**Crystals that contain nitrogen, with calculated volume per atom and density**

The table below gives volume per atom and density for 10 crystals that contain nitrogen, calculated with PET-OMAD-S using UPET. Unlike the other columns, the mean atomic mass does not come from the calculations but from the formula of each crystal.

| crystal | volume per atom (Å³) | density (g/cm³) | mean atomic mass (u) |
|---|---|---|---|
| Mg4PNCl2 (I-4m2) | 16.9 | 2.61 | 26.64 |
| Mg3Si2SnN6 (P31m) | 11.8 | 3.90 | 27.65 |
| SiGeN2O (Cc) | 12.9 | 3.73 | 28.95 |
| Ga3AlN4 (Cc) | 11.2 | 5.44 | 36.52 |
| Ga3AlN4 (P-43m) | 11.2 | 5.44 | 36.52 |
| MgMoN2 (P6_3/mmc) | 9.6 | 6.43 | 37.07 |
| Y2BrNF2 (P-6m2) | 17.3 | 4.95 | 51.62 |
| ZrN (P6_3/mmc) | 13.8 | 6.33 | 52.62 |
| Al2In2As3N (R3m) | 21.9 | 4.94 | 65.30 |
| ZrHf2Nb2N5 (I4mm) | 11.1 | 10.52 | 70.41 |

The highest density here is that of ZrHf2Nb2N5, 10.52 g/cm³, and the lowest is that of Mg4PNCl2, 2.61 g/cm³. As a rule, the density is higher where the mean atomic mass is higher. This is a tendency, not a strict law. Al2In2As3N and MgMoN2 are an example where the tendency fails: the mean atomic mass of Al2In2As3N is higher (65.30 u against 37.07 u), and still its density, 4.94 g/cm³, is lower than the 6.43 g/cm³ found for MgMoN2. Although its atoms are heavier, Al2In2As3N is the less dense of the two. This is because the volume per atom of Al2In2As3N is 21.9 Å³, compared with 9.6 Å³ for MgMoN2.